## Crystals of space group I4/mmm: phonon-limited resistivity at 300 K, basal-plane product of resistivity and mean free path and c-axis Drude plasma energy

The table lists the phonon-limited resistivity at 300 K, basal-plane product of resistivity and mean free path and c-axis Drude plasma energy of 11 crystals of space group I4/mmm. All values were calculated with PBEsol in the unnamed code.

| crystal | resistivity from phonons at 300 K (μΩ cm) | basal-plane product of resistivity and mean free path (×10⁻¹⁶ Ω m²) | c-axis Drude plasma energy (eV) |
|---|---|---|---|
| AlCu3 | 4.5 | 7.25 | 8.02 |
| PtRh3 | 5.7 | 3.39 | 8.60 |
| W2Mo3 | 5.7 | 6.78 | 7.97 |
| Pt2Ge | 6.0 | 16.38 | 8.94 |
| LuCu2Si2 | 9.5 | 17.34 | 4.61 |
| ZrGa3 | 13.1 | 14.75 | 4.81 |
| TaAs2 | 13.3 | 7.37 | 8.06 |
| Na2PdH2 | 18.3 | 35.30 | 0.75 |
| SrGa4 | 18.3 | 17.79 | 2.99 |
| Ti2Cu | 25.2 | 15.05 | 3.64 |
| LaRh2Ge2 | 25.3 | 21.64 | 5.23 |

The basal-plane product of resistivity and mean free path and the phonon-limited resistivity at 300 K tend to rise together. Some crystals do not follow this. Pt2Ge has a larger basal-plane product of resistivity and mean free path than TaAs2, at 16.38 ×10⁻¹⁶ Ω m² against 7.37 ×10⁻¹⁶ Ω m². Yet its phonon-limited resistivity at 300 K is lower, at 6.0 μΩ cm against 13.3 μΩ cm. The basal-plane product of resistivity and mean free path hardly separates AlCu3 (7.25 ×10⁻¹⁶ Ω m²) from TaAs2 (7.37 ×10⁻¹⁶ Ω m²). The phonon-limited resistivity at 300 K does, with 4.5 μΩ cm against 13.3 μΩ cm. The basal-plane product of resistivity and mean free path ranges from 3.39 ×10⁻¹⁶ Ω m² for PtRh3 to 35.30 ×10⁻¹⁶ Ω m² for Na2PdH2.